# Calculated volume per atom and density of crystals that contain silicon

Calculations with PET-OMat-S in UPET 0.3.1 were carried out for 11 crystals that contain silicon. The table gives the resulting volume per atom and density. Unlike the other columns, the mean atomic mass is derived from the formula alone and was not calculated.

```
crystal              volume per atom (Å³)  density (g/cm³)  mean atomic mass (u)
Si5Ge (P31m)                         20.9             2.82                 35.51
Si3Ge (Pmn2_1)                       21.1             3.08                 39.22
Sr2AlGaSi2H2 (Pm)                    19.0             3.60                 41.27
SiSn (Ama2)                          27.9             4.37                 73.40
HfSi5N8 (Pm)                         11.6             4.40                 30.78
Si6Sn5C (Cm)                         22.3             4.81                 64.51
YFeSi (P4/nmm)                       17.7             5.41                 57.61
Si3GeSnPbN8 (Pm)                     12.9             5.48                 42.49
HfNi6Si3Ge3 (P-6m2)                  12.9             8.23                 64.06
HfMo2Si2N5 (R3m)                      9.6             8.59                 49.66
NiPtRu3Si5 (P4mm)                    12.8             9.05                 69.74
```

Across the table, the density tends to decrease as the volume per atom increases, though not in every case. One departure from the trend concerns SiSn and Si5Ge. With a volume per atom of 27.9 Å³, SiSn lies above Si5Ge at 20.9 Å³, but its density, 4.37 g/cm³, is higher than that of Si5Ge, 2.82 g/cm³. In the case of SiSn and Si5Ge, the larger volume per atom of SiSn is more than compensated by its mean atomic mass of 73.40 u, compared with 35.51 u. As a result, SiSn is the denser of the two. Averaged over the 3 crystals that contain hafnium, the density is 7.07 g/cm³. For the others, the average is 4.83 g/cm³. Si3GeSnPbN8 and NiPtRu3Si5 differ little in volume per atom, with 12.9 Å³ and 12.8 Å³ respectively, but considerably in density, with 5.48 g/cm³ and 9.05 g/cm³. The highest density in the table belongs to NiPtRu3Si5 (9.05 g/cm³), the lowest to Si5Ge (2.82 g/cm³).